This section reports the band gaps of 9 crystals of space group P4_2/mnm. The values were computed at the PBE level using CP2K. The structures were not relaxed at the level used here. They were relaxed beforehand with PBEsol. The column of mean atomic masses is derived from the formula, not from the calculations.

| crystal | band gap (eV) | mean atomic mass (u) |
|---|---|---|
| LuNi4As2 | 0.00 | 79.9 |
| WO2 | 0.00 | 71.9 |
| ZrNi4As2 | 0.00 | 68.0 |
| Ga3Fe | 0.40 | 66.3 |
| PdF2 | 0.00 | 48.1 |
| Na3AuO3 | 2.04 | 44.8 |
| Na3AgO3 | 1.56 | 32.1 |
| MgAs2O6 | 0.54 | 30.0 |
| Na3CuO3 | 1.36 | 25.8 |

- The table shows a tendency for the mean atomic mass to decrease as the band gap increases.
- Na3AuO3 and MgAs2O6 run against this tendency. Na3AuO3 has the larger band gap (2.04 eV against 0.54 eV), yet its mean atomic mass is higher (44.8 u against 30.0 u).
- In the sequence Na3CuO3 1.36 eV, Na3AgO3 1.56 eV, Na3AuO3 2.04 eV, each replacement down the group raises the band gap.
- The 3 crystals that contain sodium have a mean band gap of 1.65 eV. For the others, the mean is 0.16 eV.